Point defects in crystals that contain sulfur compared by maximum gap near the Fermi level, distance to the site's neighbours, substitution energy and change in volume per atom

The table lists the maximum gap near the Fermi level, distance to the site's neighbours, substitution energy and change in volume per atom of 10 point defects in crystals that contain sulfur, calculated with PBEsol in the unnamed plane-wave code.

\begin{tabular}{lrrrrrr}
\hline
crystal & crystal structure & defect & max. gap near the Fermi level (eV) & mean distance to neighbours (Å) & substitution energy (eV) & change in volume (\%) \\
\hline
ZrP2S6 & P4\_2/m & C-doped, cell of 36 atoms & 1.41 & 1.8253 & 2.49 & -3.416 \\
ZnS & R3m & Br-doped, cell of 30 atoms & 1.88 & 2.6259 & 2.11 & 3.175 \\
Ga2S3 & Cc & As-doped, cell of 40 atoms & 1.53 & 2.4171 & 1.97 & 0.420 \\
ZnAg2SiS4 & Pc & Hg-doped, cell of 32 atoms & 1.42 & 2.5194 & 1.31 & 1.773 \\
ScInS2 & P6\_3/mmc & Te-doped, cell of 32 atoms & 0.52 & 2.8938 & 1.25 & 2.922 \\
CdZnS2 & R3m & Al-doped, cell of 32 atoms & 1.08 & 2.3298 & 0.58 & 1.392 \\
Cd3SeS2 & Cm & Te-doped, cell of 36 atoms & 0.72 & 2.7552 & 0.57 & 1.121 \\
KY2CuS4 & Cmcm & Cl-doped, cell of 32 atoms & 0.80 & 2.8618 & 0.32 & -0.385 \\
ZnHgS2 & P6\_3mc & Se-doped, cell of 32 atoms & 0.37 & 2.4987 & 0.14 & 0.947 \\
Cu2SiS3 & Cc & V-doped, cell of 36 atoms & 0.37 & 2.2342 & -0.29 & 0.431 \\
\hline
\end{tabular}

As a tendency, the maximum gap near the Fermi level is larger where the substitution energy is higher. The tendency does not hold for C-doped ZrP2S6 against As-doped Ga2S3. With a substitution energy of 2.49 eV against 1.97 eV, C-doped ZrP2S6 still has a maximum gap near the Fermi level of 1.41 eV, which is smaller than the 1.53 eV of As-doped Ga2S3.

Compare Te-doped ScInS2 with Cl-doped KY2CuS4 as well. The substitution energy of Te-doped ScInS2 is higher (1.25 eV versus 0.32 eV), while its maximum gap near the Fermi level is smaller (0.52 eV versus 0.80 eV), which is another exception. C-doped ZrP2S6 has the highest substitution energy in the table, 2.49 eV. V-doped Cu2SiS3 has the lowest substitution energy, −0.29 eV.

Each defect is neutral, and its energy is taken for atoms exchanged with the pure elements.